Below are the density, maximum zone-centre phonon frequency without LO shift and minimum optical phonon frequency of 13 crystals that contain oxygen, obtained from MACE-MPA-0+D3(BJ) calculations in MACE 0.3.16. Unlike the other columns, the mean atomic mass comes from the formula, not from the calculations.

```
crystal    structure  density (g/cm³)  mean atomic mass (u)  max. phonon at Γ, no LO shift (cm⁻¹)  min. optical phonon at Γ (cm⁻¹)
Sr3SeO2        P-3m1            4.901                    62                                361.13                            74.55
Na2TaNbO6        R-3            5.733                    42                                926.53                          -108.67
Gd2O3          P-3m1            8.544                    72                                464.49                            96.23
NbCuO3           R-3            5.847                    41                                674.71                            72.95
TaNbAg2O6        R-3            7.899                    59                                886.03                           -93.82
LiCoO2          R-3m            4.915                    24                                557.62                           199.80
NbCuSe2O7       Cmcm            4.748                    39                                852.78                          -128.40
YScO3            R3c            4.669                    36                                626.16                           164.57
NaSbO3          Cmcm            5.546                    39                                802.23                           -94.58
YTaO4          P-4m2            8.080                    56                                672.40                          -124.80
KYSn2O6         Amm2            5.714                    46                                754.72                           -58.61
ZnSnO2          P4mm            5.436                    54                                532.10                           138.93
Cs2CdS2O6       R-3m            4.451                    49                                847.01                            72.05
```

The maximum zone-centre phonon frequency without LO shift broadly decreases as the minimum optical phonon frequency increases across the table. The trend does not hold for Cs2CdS2O6 relative to YTaO4. The minimum optical phonon frequency is higher for Cs2CdS2O6 (72.05 cm⁻¹) than for YTaO4 (-124.80 cm⁻¹), while the maximum zone-centre phonon frequency without LO shift is higher for Cs2CdS2O6 (847.01 cm⁻¹) than for YTaO4 (672.40 cm⁻¹). The 4 crystals that contain niobium have a mean maximum zone-centre phonon frequency without LO shift of 835.01 cm⁻¹, the others one of 624.21 cm⁻¹.

Imaginary phonon frequencies are given in the table as negative values. Each one indicates an instability of the structure in its present form.